For 15 crystals that contain cobalt, the formation energy and volume per atom were calculated with PBEsol in VASP 6.6.1. The results are given in the following table. The values of mean atomic mass were taken from the formulas and are not outputs of the calculations.

```
crystal,formation energy (eV/atom),volume per atom (Å³),mean atomic mass (u)
NaLiAlCoO4 (Cm),-2.0853,8.761,22
LiMg2Co3O8 (R3m),-1.7176,9.493,26
CaCo2O4 (spinel),-1.6530,10.530,32
Mg2Co3O5 (I-4m2),-1.4587,11.104,31
Li4Fe3CoSe8 (R-3m),-0.5674,16.413,55
Al8CoNi5Cu2 (Cmmm),-0.5588,11.935,43
Co2Pd2RuSi5 (P4mm),-0.4630,12.153,57
Fe2CoNiB4 (Pm),-0.4378,7.657,34
ScCoBC (P4mm),-0.3129,10.458,32
Zn2Co2Ru2SiGe (P-4m2),-0.2813,12.050,69
Ti2Ta2NbCo5 (P4/mmm),-0.2368,13.163,85
CoCu5S8 (R-3m),-0.1941,15.629,45
CoCuSn2 (P-6m2),-0.0716,17.279,90
MnFe6Co (Pmm2),-0.0206,9.851,56
Mn2CdCo (F-43m),0.4307,13.525,70
```

A tendency is apparent: where the mean atomic mass is higher, the volume per atom is usually larger as well. This does not hold for Zn2Co2Ru2SiGe and CoCu5S8. The mean atomic mass is 69 u for Zn2Co2Ru2SiGe and 45 u for CoCu5S8, whereas the volume per atom is 12.050 Å³ for Zn2Co2Ru2SiGe and 15.629 Å³ for CoCu5S8, so that the volume per atom of Zn2Co2Ru2SiGe is smaller.

Li4Fe3CoSe8 and MnFe6Co have almost equal mean atomic masses, 55 u and 56 u. Their volumes per atom, however, are clearly different: 16.413 Å³ and 9.851 Å³. Of the crystals in the table, CoCuSn2 has the largest volume per atom, at 17.279 Å³, and Fe2CoNiB4 has the smallest, at 7.657 Å³.